## A table of crystals that contain silicon with their longitudinal speed of sound, Debye temperature, bulk modulus and formation energy

We calculated the longitudinal speed of sound, Debye temperature, bulk modulus and formation energy for 15 crystals that contain silicon with PET-OMat-S in UPET. The results are given in the table.

```
crystal        structure  longitudinal speed of sound (km/s)  elastic Debye temperature (K)  bulk modulus (GPa)  formation energy (eV/atom)
Si3Sb4              P31c                                 3.5                            191               36.03                      0.3003
SiGe5Sn6              Cm                                 4.0                            248               44.60                      0.0662
ZnSiAs2            I-42d                                 5.3                            366               66.81                     -0.1890
NaLaNi4Si2         P-6m2                                 4.5                            309               69.49                     -0.4185
Si10GeSn              Cm                                 7.0                            493               76.38                      0.0541
ZrTaSiGe            Pmm2                                 4.7                            277              136.51                     -0.3605
Mg3ZnSi2Ge2N8         P1                                 8.4                            715              161.61                     -0.8315
Al3Mo3SiGe2           C2                                 6.6                            514              162.07                     -0.3062
ZrWSiN               R3m                                 4.6                            197              167.20                     -0.4395
FeRuSi4             Pmma                                 7.3                            569              170.18                     -0.3745
Si2PbN4            I-42d                                 6.7                            519              173.46                     -0.3130
Ti3Co3Si2Ge          P-6                                 6.8                            529              173.47                     -0.7297
Co3Mo3Si2GeSn         Pm                                 5.4                            325              174.84                     -0.1076
TiSiC2                Cm                                 8.7                            648              175.60                     -0.1087
TiCo6Si3Ge3         P3m1                                 6.8                            562              185.17                     -0.4164
```

The highest Debye temperature in the table belonged to Mg3ZnSi2Ge2N8, at 715 K, while Si3Sb4 had the lowest Debye temperature, at 191 K. The table showed a tendency for the longitudinal speed of sound to be higher in crystals whose Debye temperature was higher. For Si2PbN4 compared with Si10GeSn, the tendency was reversed. The Debye temperature was 519 K against 493 K, while the longitudinal speed of sound was 6.7 km/s against 7.0 km/s, so Si2PbN4 had the higher Debye temperature and still the lower longitudinal speed of sound. For the 3 entries that contain titanium, the mean Debye temperature came to 580 K, whereas the other entries gave 394 K.